**Crystals of space group I4/mmm compared by density and density of states near the Fermi level**

Using rev-vdW-DF2 in Quantum ESPRESSO 7.5, we computed the density and density of states near the Fermi level of 14 crystals of space group I4/mmm. The table summarizes what came out. Do not count the mean atomic mass among the computed results. It is fixed by the formula.

```
crystal  density (g/cm³)  DOS within 0.2 eV of the Fermi level (states/eV per atom)  mean atomic mass (u)
NiPb2N2             9.54                                                       0.66                   100
WGe2               12.00                                                       0.30                   110
In                  7.05                                                       0.45                   115
Br                  4.61                                                       0.45                    80
Ti2Te2C             5.39                                                       0.79                    73
Cd                  8.29                                                       0.31                   112
WAs2               10.04                                                       0.71                   111
I                   5.47                                                       0.52                   127
P                   3.30                                                       0.61                    31
Cl                  2.59                                                       0.45                    35
LaC2                5.36                                                       0.33                    54
Sn                  7.11                                                       0.54                   119
InSe                6.39                                                       0.18                    97
YC2                 4.56                                                       0.25                    38
```

The density spans a range from 2.59 g/cm³ for Cl up to 12.00 g/cm³ for WGe2. Sorting by mean atomic mass and by density gives broadly similar orders, since crystals with a higher mean atomic mass tend to have a higher density. I and NiPb2N2 go against this tendency. The mean atomic mass of I (127 u) is higher than that of NiPb2N2 (100 u), yet its density (5.47 g/cm³) is lower than the density of NiPb2N2 (9.54 g/cm³). I has heavier atoms than NiPb2N2, yet it is less dense. This follows from the volume per atom, 38.5 Å³ for I against 17.4 Å³ for NiPb2N2, because density is mean atomic mass divided by volume per atom.